Calculated Poisson's ratio and maximum zone-centre phonon frequency without LO shift for crystals that contain nitrogen

Listed below are the Poisson's ratio and maximum zone-centre phonon frequency without LO shift of 8 crystals that contain nitrogen. The values were calculated with MACE at the MACE-MPA-0 level.

```
crystal     structure  Poisson's ratio  max. phonon at Γ, no LO shift (cm⁻¹)
La3InN          Pm-3m           0.2786                                   170
ZrHf5N6          C2/m           0.2973                                   487
AlGaPN             Cm           0.3054                                   614
Al5GaP3N3        P3m1           0.3058                                   714
NbMo7N8          P3m1           0.3189                                   636
Zr3HfRu2N6      P-3m1           0.3212                                   431
MgGeBiN          P3m1           0.3500                                   611
TaNb5N6           P-6           0.3620                                   582
```

With 0.3620, the Poisson's ratio of TaNb5N6 is the highest in the set. The lowest Poisson's ratio, 0.2786, is calculated for La3InN. No clear relation between maximum zone-centre phonon frequency without LO shift and Poisson's ratio is apparent in this set.

Whether all of these crystals can be synthesised is not established by calculations of this kind, and some are known only in theory.